Table of calculated Young's modulus, entropy at 298 K and Debye temperature: crystals that contain copper

The table collects the calculated Young's modulus, entropy at 298 K and Debye temperature of 16 crystals that contain copper, obtained with PET-OMAD-S as implemented in UPET.

```json
[
  {"crystal": "InCu3Rh2O6", "structure": "C2/m", "Young's modulus (GPa)": 106, "entropy at 298 K (J/(K·mol of atoms))": 21.7, "elastic Debye temperature (K)": 343.8},
  {"crystal": "SrCaCu4Si4", "structure": "Cmmm", "Young's modulus (GPa)": 146, "entropy at 298 K (J/(K·mol of atoms))": 29.0, "elastic Debye temperature (K)": 447.9},
  {"crystal": "NiCu2", "structure": "Immm", "Young's modulus (GPa)": 164, "entropy at 298 K (J/(K·mol of atoms))": 29.9, "elastic Debye temperature (K)": 383.6},
  {"crystal": "NiCu3", "structure": "P-6m2", "Young's modulus (GPa)": 165, "entropy at 298 K (J/(K·mol of atoms))": 30.5, "elastic Debye temperature (K)": 384.7},
  {"crystal": "Sc4CuRu3", "structure": "Im-3m", "Young's modulus (GPa)": 140, "entropy at 298 K (J/(K·mol of atoms))": 31.6, "elastic Debye temperature (K)": 361.8},
  {"crystal": "Ti2CuRu", "structure": "P4/mmm", "Young's modulus (GPa)": 173, "entropy at 298 K (J/(K·mol of atoms))": 32.6, "elastic Debye temperature (K)": 402.8},
  {"crystal": "CuRu", "structure": "WC type", "Young's modulus (GPa)": 196, "entropy at 298 K (J/(K·mol of atoms))": 33.3, "elastic Debye temperature (K)": 371.5},
  {"crystal": "ScCuAs2", "structure": "P4/nmm", "Young's modulus (GPa)": 137, "entropy at 298 K (J/(K·mol of atoms))": 33.8, "elastic Debye temperature (K)": 374.8},
  {"crystal": "CuPd3", "structure": "Cu3Au type", "Young's modulus (GPa)": 133, "entropy at 298 K (J/(K·mol of atoms))": 34.5, "elastic Debye temperature (K)": 286.9},
  {"crystal": "Cu3PSe4", "structure": "P-43m", "Young's modulus (GPa)": 74, "entropy at 298 K (J/(K·mol of atoms))": 35.7, "elastic Debye temperature (K)": 274.7},
  {"crystal": "Ba2CuIO2", "structure": "R-3m", "Young's modulus (GPa)": 35, "entropy at 298 K (J/(K·mol of atoms))": 37.9, "elastic Debye temperature (K)": 179.1},
  {"crystal": "HfZnCu2", "structure": "Heusler", "Young's modulus (GPa)": 99, "entropy at 298 K (J/(K·mol of atoms))": 38.0, "elastic Debye temperature (K)": 252.8},
  {"crystal": "AlCuTe2", "structure": "I-42d", "Young's modulus (GPa)": 57, "entropy at 298 K (J/(K·mol of atoms))": 38.5, "elastic Debye temperature (K)": 222.7},
  {"crystal": "LiGa2CuTe4", "structure": "I-4", "Young's modulus (GPa)": 46, "entropy at 298 K (J/(K·mol of atoms))": 39.4, "elastic Debye temperature (K)": 198.1},
  {"crystal": "Y3Cu2Au", "structure": "P-3m1", "Young's modulus (GPa)": 86, "entropy at 298 K (J/(K·mol of atoms))": 45.3, "elastic Debye temperature (K)": 247.8},
  {"crystal": "Cu2HgI4", "structure": "P-42m", "Young's modulus (GPa)": 24, "entropy at 298 K (J/(K·mol of atoms))": 51.1, "elastic Debye temperature (K)": 128.0}
]
```

- A broad positive relation between Young's modulus and Debye temperature is seen: the crystals with a higher Young's modulus mostly show a higher Debye temperature.
- An exception to this tendency is provided by CuRu and SrCaCu4Si4: CuRu has the higher Young's modulus of the two (196 GPa against 146 GPa), yet its Debye temperature (371.5 K) is lower than that of SrCaCu4Si4 (447.9 K).
- The 3 crystals that contain ruthenium have a mean Young's modulus of 170 GPa, compared with 98 GPa for the remaining crystals.
- Values of the Young's modulus range from 24 GPa for Cu2HgI4 to 196 GPa for CuRu.